**Table of mean nearest-neighbour distance and work function for films with (11-20) faces that contain tin**

For 14 films with (11-20) faces that contain tin, the mean nearest-neighbour distance and work function given below were calculated with PBEsol using VASP.

```
crystal,crystal structure,film,mean nearest-neighbour distance (Å),work function (eV)
ZnSnSb2(11-20),R3m,8.9 Å,2.674,4.550
CuAuSn2(11-20),P-3m1,4.2 Å,2.603,4.533
InNiAuSn(11-20),P3m1,6.2 Å,2.575,4.520
CoAg2Sn2(11-20),P-6m2,6.6 Å,2.625,4.512
CuAuSnBi(11-20),P3m1,8.7 Å,2.658,4.483
Cd2SnTeSe2(11-20),P-3m1,8.3 Å,2.705,4.464
CuAgAuSn(11-20),P3m1,4.2 Å,2.565,4.435
AuSn(11-20),NiAs type,6.5 Å,2.797,4.432
InPdSn2(11-20),P-3m1,6.7 Å,2.725,4.374
Ag2PdSn(11-20),P3m1,6.1 Å,2.678,4.333
ZnCdNiSn(11-20),P3m1,4.2 Å,2.476,4.309
Sr5Al3Ga5Sn2(11-20),–,"11 Å, Sn at the surface",2.810,3.751
SnC(11-20),R-3m,3.5 Å,1.779,3.740
Li2Hf3Sn5(11-20),–,"8 Å, Li at the surface",3.023,3.562
```

Knowing the work function of one of these crystals gives little indication of its mean nearest-neighbour distance.